### Calculated degree of spin polarisation near the Fermi level, density of states near the Fermi level and maximum atomic spin moment of crystals with the cubic Laves structure

The following table reports calculated degree of spin polarisation near the Fermi level, density of states near the Fermi level and maximum atomic spin moment for 8 crystals with the cubic Laves structure, obtained with r2SCAN in the unnamed code.

| crystal | degree of spin polarisation (%) | DOS within 0.2 eV of the Fermi level (states/eV per atom) | max. spin moment of an atom (μB) |
|---|---|---|---|
| HfCo2 | 1 | 0.485 | 1.342 |
| TiZn2 | 20 | 0.425 | 1.047 |
| TaCo2 | 24 | 0.778 | 1.517 |
| ThFe2 | 28 | 1.168 | 2.528 |
| ErAl2 | 49 | 0.947 | 3.022 |
| ScCo2 | 59 | 0.968 | 1.526 |
| LuCo2 | 67 | 1.037 | 1.519 |
| DyAl2 | 71 | 2.006 | 4.803 |

For the majority of entries, a crystal whose density of states near the Fermi level is higher than that of another also has a larger maximum atomic spin moment. Comparing LuCo2 and ErAl2 shows a deviation from this behaviour, since LuCo2 combines a higher density of states near the Fermi level (1.037 states/eV per atom against 0.947 states/eV per atom) with a maximum atomic spin moment that is smaller (1.519 μB against 3.022 μB). Among the crystals considered, DyAl2 has the largest maximum atomic spin moment (4.803 μB), whereas TiZn2 has the smallest maximum atomic spin moment (1.047 μB).